### Films with (10-10) faces: calculated surface energy, mean nearest-neighbour distance and work function

The table below gives the surface energy, mean nearest-neighbour distance and work function for 13 films with (10-10) faces. All values were obtained from PBEsol calculations carried out in Quantum ESPRESSO 7.5.

| crystal | crystal structure | film | surface energy (J/m²) | mean nearest-neighbour distance (Å) | work function (eV) |
|---|---|---|---|---|---|
| HfTiN2(10-10) | P-3m1 | 8.9 Å | 2.8 | 2.05 | 3.922 |
| TiTaC2(10-10) | R-3m | 4.5 Å | 4.5 | 2.03 | 4.360 |
| CuScO2(10-10) | R-3m | 4.6 Å | 2.1 | 1.88 | 4.380 |
| CuAuSb2(10-10) | P-3m1 | 14.9 Å | 0.5 | 2.64 | 4.439 |
| TaMoN2(10-10) | P-3m1 | 7.5 Å | 2.4 | 2.12 | 4.469 |
| Ti2NCl(10-10) | P-3m1 | 7.9 Å | 0.9 | 2.13 | 4.638 |
| NbCu(10-10) | NiAs type | 10.3 Å | 1.3 | 2.38 | 4.786 |
| Ru(10-10) | hcp | 7.0 Å | 3.4 | 2.60 | 4.950 |
| NiCu(10-10) | R-3m | 4.3 Å | 2.4 | 2.37 | 4.953 |
| Co2NiSi6(10-10) | P-3m1 | 9.8 Å | 2.1 | 2.27 | 5.022 |
| Ir(10-10) | hcp | 7.1 Å | 2.7 | 2.62 | 5.484 |
| Sn3N4(10-10) | P6_3/m | 7.6 Å | 1.3 | 2.01 | 5.935 |
| SiC(10-10) | NiAs type | 9.9 Å | 3.3 | 1.99 | 6.048 |

With a work function of 6.048 eV, SiC(10-10) stands at the upper end of the range, while HfTiN2(10-10), at 3.922 eV, marks the lower end. No systematic correlation between the mean nearest-neighbour distance and the work function is apparent in these data.